Crystals of three elements: density of states near the Fermi level and volume per atom

Here we list density of states near the Fermi level and volume per atom for 15 crystals of three elements. The calculations used rVV10 and were run in VASP.

| crystal | structure | DOS within 0.2 eV of the Fermi level (states/eV per atom) | volume per atom (Å³) |
|---|---|---|---|
| Sr2Bi2Te5 | P-3m1 | 1.03 | 38.4 |
| Sc2GeTe4 | R3m | 0.22 | 30.7 |
| SiPbAs2 | R3m | 0.19 | 29.9 |
| Ga2GeTe4 | R-3m | 0.44 | 28.7 |
| PtMoTe4 | P-6m2 | 0.50 | 27.2 |
| Si4GeSn3 | P2 | 0.04 | 26.6 |
| PtSnSe4 | P-3m1 | 0.20 | 24.3 |
| GeSb2S4 | R-3m | 0.43 | 23.4 |
| NbWSe4 | P-6m2 | 0.49 | 22.2 |
| HfVS4 | P-3m1 | 0.33 | 20.4 |
| PtMoS4 | P-6m2 | 0.52 | 19.3 |
| Pd2GeSn | Pmn2_1 | 0.29 | 18.9 |
| OsBrN | P-6m2 | 0.88 | 15.5 |
| Al4Ni3Ru | P4/mmm | 0.37 | 12.6 |
| ZrNbN2 | P4/mmm | 0.48 | 11.7 |

The volume per atom is largest for Sr2Bi2Te5 and smallest for ZrNbN2. The values are 38.4 Å³ and 11.7 Å³. Knowing the density of states near the Fermi level of a crystal here does not help predict its volume per atom. Of the crystals listed, 4 contain tellurium. On average their volume per atom is 31.2 Å³. The other crystals average 20.4 Å³.